# How elemental crystals compare in density and Debye temperature

The table below lists the density and Debye temperature of 9 elemental crystals, all calculated with PBE+D3(BJ) in VASP 6.6.1.

\begin{tabular}{lrrr}
\hline
crystal & structure & density (g/cm³) & elastic Debye temperature (K) \\
\hline
C & diamond & 3.5 & 2229.24 \\
Cu & fcc & 9.3 & 383.45 \\
Ge & diamond & 5.2 & 341.75 \\
S & Pm-3m & 3.2 & 324.61 \\
Sb & bcc & 7.8 & 214.65 \\
Se & P3\_121 & 5.4 & 213.77 \\
Te & P3\_121 & 6.6 & 197.93 \\
Te & P3\_221 & 6.6 & 197.61 \\
Sn & diamond & 5.6 & 194.82 \\
\hline
\end{tabular}

This set of crystals reveals no clear connection between the Debye temperature and the density. Between Sn, at 194.82 K, and C, at 2229.24 K, lie the Debye temperatures of all the other crystals.